Table of ionisation energy and band gap for films with (100) faces

The ionisation energy and band gap reported here for 11 films with (100) faces are calculated values. I obtained them with HSE03, as implemented in VASP 6.6.1, and list them in the table. Before these calculations, I had relaxed all structures with PBE.

| crystal | crystal structure | film | ionisation energy (eV) | band gap (eV) |
|---|---|---|---|---|
| SiGeO4(100) | Cmmm | 12.3 Å | 9.19 | 4.0 |
| TiO2(100) | Pbcn | 4.6 Å | 8.83 | 4.3 |
| HfTiO4(100) | I-4m2 | 5.9 Å | 7.54 | 3.8 |
| Li3AgBrCl3(100) | I4mm | 5.2 Å | 7.21 | 4.5 |
| Zr3Hf2O10(100) | – | 9 Å, Hf at the surface | 5.92 | 4.2 |
| ZrO2(100) | P4_2/nmc | 9.1 Å | 5.86 | 4.1 |
| CdBiS2Br(100) | C2/m | 13.2 Å | 5.52 | 1.4 |
| Sc2GeTe4(100) | I-4m2 | 5.9 Å | 5.21 | 1.3 |
| Pb3TeSe2(100) | Immm | 12.8 Å | 4.84 | 1.4 |
| SiGe(100) | Pmma | 9.9 Å, H-capped | 4.84 | 1.6 |
| Sc2GeTe2Se2(100) | Imm2 | 8.6 Å | 4.78 | 0.9 |

The ionisation energy and the band gap broadly go together in this table. A higher ionisation energy usually comes with a larger band gap. The trend breaks down for SiGeO4(100) relative to Li3AgBrCl3(100). Its ionisation energy is higher, at 9.19 eV against 7.21 eV, but its band gap is smaller, at 4.0 eV against 4.5 eV. At 4.5 eV, the band gap of Li3AgBrCl3(100) is the largest in the table. The smallest band gap, 0.9 eV, belongs to Sc2GeTe2Se2(100).